The elastic constant C12, band gap and shear modulus shown here for 10 crystals of space group R3m that contain sulfur were obtained by calculation, with PBE+D3(BJ) as the method and the unnamed code as the program.

```
crystal   C12 (GPa)  band gap (eV)  shear modulus (GPa)
La4Te3S3         23           0.88                   13
In4SeS3          24           0.55                   16
ScSbTe2S         27           0.71                   22
ReTeS            19           0.00                   24
BiSbSe2S         27           0.38                   24
BiSbS3           28           0.40                   25
BiSbSeS2         26           0.30                   25
Sb2Te2S          26           0.45                   25
ReSeS             5           0.00                   27
MoTeS            42           0.36                   41
```

If we compare the band gap with the shear modulus, the one generally rises as the other falls, though not in every case. One exception is BiSbS3 compared with ReTeS. Although the band gap of BiSbS3 is larger, at 0.40 eV against 0.00 eV, its shear modulus of 25 GPa is higher than the 24 GPa of ReTeS.